**Results for crystals that contain oxygen: effective electron mass, Debye temperature and formation energy**

The table covers 9 crystals that contain oxygen. Their effective electron mass, Debye temperature and formation energy were obtained from calculations with LDA in SIESTA.

```
crystal     structure  electron mass (mₑ)  elastic Debye temperature (K)  formation energy (eV/atom)
CaAg2GeO4       I-42m               0.220                            189                      -1.604
ZnO          wurtzite               0.172                            350                      -1.742
SnSiO4          F-43m               0.535                            313                      -2.033
Cs2NbSbO6       Fm-3m               0.313                            576                      -2.241
LiTaNbAgO6         R3               1.063                            450                      -2.660
Mg2SiGeO6        C2/m               0.370                            776                      -2.813
ScNbSiGeO8      I-4m2               2.086                            678                      -2.981
ScInO3            R3c               0.401                            516                      -3.025
Li2TaNbO6          R3               1.125                            562                      -3.134
```

A higher formation energy mostly goes with a lower Debye temperature. Mg2SiGeO6 and Li2TaNbO6 do not follow this: Mg2SiGeO6 has the higher formation energy (-2.813 eV/atom against -3.134 eV/atom), but its Debye temperature is higher (776 K against 562 K).